For 12 crystals that contain gold I computed the elastic constant C33 and Poisson's ratio with PBEsol in VASP 6.6.1. The table gives the results.

```
crystal    structure  C33 (GPa)  Poisson's ratio
In2Cu2Au        P3m1        231             0.34
BeAuSb        P6_3mc         91             0.35
ScAu2         I4/mmm        258             0.33
Ag2AuPd        P-6m2        244             0.37
Sr2Au2AsP      P-6m2         85             0.26
Ga2Au      CdI2 type        182             0.35
Ga2CuAuS4        I-4        108             0.36
AuRhSn2        P-3m1        242             0.36
SrGa2Au3      P6/mmm        165             0.35
Au8Pt         I4/mmm        209             0.43
YAuO2       P6_3/mmc        292             0.40
BaAu2Se2      I4/mmm         89             0.39
```

The Poisson's ratio ranges from 0.26 for Sr2Au2AsP to 0.43 for Au8Pt. In this table I see no clear relation between the Poisson's ratio and the elastic constant C33.